Volume per atom and c-axis product of resistivity and mean free path for crystals that contain carbon: calculated values

Below, the volume per atom and c-axis product of resistivity and mean free path are listed for 6 crystals that contain carbon. These values were obtained from calculations with PBEsol in VASP.

| crystal | volume per atom (Å³) | c-axis product of resistivity and mean free path (×10⁻¹⁶ Ω m²) |
|---|---|---|
| ScC2 (P6/mmm) | 8.21 | 5.6 |
| CrWCN (P3m1) | 9.17 | 7.8 |
| NbVCN (R3m) | 9.78 | 14.7 |
| NbAlCN (P3m1) | 12.40 | 16.9 |
| HfTaVC3 (P3m1) | 10.63 | 19.8 |
| HfTiCO (R3m) | 10.91 | 23.9 |

A tendency can be seen for the c-axis product of resistivity and mean free path to be larger where the volume per atom is larger. This does not hold for NbAlCN and HfTaVC3. The volume per atom of NbAlCN is larger (12.40 Å³ against 10.63 Å³), but its c-axis product of resistivity and mean free path is smaller, at 16.9 ×10⁻¹⁶ Ω m² against 19.8 ×10⁻¹⁶ Ω m². The largest volume per atom in the table is found for NbAlCN (12.40 Å³), and the smallest for ScC2 (8.21 Å³).